The table lists the density of states near the Fermi level and mean nearest-neighbour distance of 10 crystals of the CsCl type, all calculated with MS2 in VASP.

\begin{tabular}{lrr}
\hline
crystal & DOS within 0.2 eV of the Fermi level (states/eV per atom) & mean nearest-neighbour distance (Å) \\
\hline
BePd & 0.39 & 2.424 \\
MnSi & 0.98 & 2.394 \\
MnHg & 0.48 & 2.846 \\
BeAu & 0.23 & 2.531 \\
NbMo & 0.58 & 2.789 \\
CoSi & 0.14 & 2.394 \\
TiRu & 0.24 & 2.656 \\
OsSi & 0.13 & 2.540 \\
AlRu & 0.78 & 2.580 \\
AlRh & 0.23 & 2.575 \\
\hline
\end{tabular}

Among these crystals, OsSi has the lowest density of states near the Fermi level, 0.13 states/eV per atom, and MnSi the highest, 0.98 states/eV per atom. In this table, the mean nearest-neighbour distance and the density of states near the Fermi level show no clear relation to each other. For AlRu and AlRh, the mean nearest-neighbour distances nearly agree at 2.580 Å and 2.575 Å, while the densities of states near the Fermi level, 0.78 states/eV per atom and 0.23 states/eV per atom, are clearly apart.